Computed density, mean nearest-neighbour distance and density of states near the Fermi level for a set of crystals of space group Pmmm

For 11 crystals of space group Pmmm, the density, mean nearest-neighbour distance and density of states near the Fermi level were calculated with LDA, using Quantum ESPRESSO 7.5. The results are gathered in the table below.

| crystal | density (g/cm³) | mean nearest-neighbour distance (Å) | DOS within 0.2 eV of the Fermi level (states/eV per atom) |
|---|---|---|---|
| HfAlB4 | 7.715 | 1.9600 | 0.14 |
| Pd3PbS4 | 6.676 | 2.3482 | 0.38 |
| Fe2NiPt | 12.902 | 2.4471 | 0.68 |
| Pd3PbSe4 | 7.487 | 2.4632 | 0.42 |
| TaVSi2 | 8.722 | 2.5144 | 0.59 |
| MnNiPdPt | 13.461 | 2.6062 | 1.04 |
| TiTaCu2 | 10.857 | 2.6352 | 0.88 |
| ZrNbSi2 | 6.179 | 2.6374 | 0.56 |
| ZrHfSi2 | 8.052 | 2.7009 | 0.43 |
| TiTaAl2 | 7.532 | 2.7641 | 0.63 |
| LiLaCdSb2 | 6.828 | 2.9492 | 0.36 |

- Crystals with a higher density tend to have a higher density of states near the Fermi level as well.
- The tendency is not without exceptions. Compare HfAlB4 with ZrNbSi2: the density of HfAlB4, 7.715 g/cm³, is higher than the 6.179 g/cm³ of ZrNbSi2, and yet the density of states near the Fermi level of HfAlB4, 0.14 states/eV per atom, is lower than that of ZrNbSi2, 0.56 states/eV per atom.
- Of all the crystals listed, MnNiPdPt has the highest density, at 13.461 g/cm³. The lowest density belongs to ZrNbSi2, at 6.179 g/cm³.

With LDA, calculated volumes are usually a little too small, so the densities come out a little too high.